### Calculated net spin moment per atom and work function of films with (11-20) faces

The following table holds calculated net spin moment per atom and work function for 10 films with (11-20) faces. The calculations used r2SCAN and were run in the unnamed plane-wave code. Relaxation of the crystal structures had been done with PBEsol before the present calculations.

| crystal | crystal structure | film | net moment per atom (μB) | work function (eV) |
|---|---|---|---|---|
| CoNiPd(11-20) | P3m1 | 6.5 Å | 1.05 | 4.455 |
| CoCu(11-20) | WC type | 3.7 Å | 0.94 | 4.409 |
| CoCu2Ag(11-20) | P-6m2 | 7.8 Å | 0.48 | 4.308 |
| FeCo2(11-20) | P-6m2 | 3.7 Å | 2.26 | 4.250 |
| MgMnMo2N4(11-20) | P-3m1 | 7.1 Å | 0.34 | 4.209 |
| CrTe(11-20) | NiAs type | 10.1 Å | 1.96 | 4.205 |
| CoAg(11-20) | WC type | 8.0 Å | 0.92 | 4.158 |
| FeCoNi(11-20) | P3m1 | 3.7 Å | 1.93 | 4.070 |
| FeCo3Ni3Pd2(11-20) | – | 8 Å, Fe at the surface | 1.32 | 4.037 |
| VTl2CS(11-20) | P-6m2 | 6.9 Å | 0.20 | 3.393 |

The work function ranges from 3.393 eV for VTl2CS(11-20) to 4.455 eV for CoNiPd(11-20). The net spin moment per atom does not follow the work function in any recognisable way within this table. Among the crystals, 7 contain cobalt. Their work functions average 4.241 eV, those of the others 3.936 eV. Although the work function of MgMnMo2N4(11-20) (4.209 eV) is close to that of CrTe(11-20) (4.205 eV), their net spin moments per atom differ clearly, at 0.34 μB and 1.96 μB.